A worked example: density and lattice parameter a in crystals of space group P-6m2 that contain tellurium

We calculated the density and lattice parameter a of 12 crystals of space group P-6m2 that contain tellurium with MACE-MPA-0+D3(BJ), running the calculations in MACE. The table gathers the results. The mean atomic mass was not calculated in the usual sense. You can get it from the formula alone.

| crystal | mean atomic mass (u) | density (g/cm³) | a (Å) |
|---|---|---|---|
| WMoTe4 | 132 | 8.91 | 3.50 |
| WTeSe | 130 | 9.66 | 3.39 |
| InTe | 121 | 5.71 | 4.28 |
| WMoTe2Se2 | 115 | 8.57 | 3.39 |
| WTeS | 114 | 9.04 | 3.31 |
| In2TeSe | 109 | 5.59 | 4.15 |
| MoTeSe | 101 | 7.52 | 3.39 |
| AlInTe2 | 99 | 5.02 | 4.17 |
| GaTe | 99 | 5.65 | 4.08 |
| GaInTeSe | 98 | 5.48 | 4.01 |
| Mo2TeS3 | 69 | 6.04 | 3.23 |
| Al2TeSe | 65 | 3.97 | 3.92 |

Scanning the density column, you will find the largest value for WTeSe, at 9.66 g/cm³, and the smallest for Al2TeSe, at 3.97 g/cm³. Sort the rows by mean atomic mass and the density mostly climbs along with it, so a higher mean atomic mass usually means a higher density. Not every pair follows this rule. In2TeSe has a higher mean atomic mass than Mo2TeS3 (109 u against 69 u), yet its density is lower: 5.59 g/cm³ against 6.04 g/cm³. The atoms of In2TeSe take up more room than those of Mo2TeS3, at 32.4 Å³ against 19.0 Å³. That is why In2TeSe is less dense, even though its atoms are heavier. A mean density of 9.04 g/cm³ for the 4 crystals that contain tungsten stands against 5.62 g/cm³ for all the others.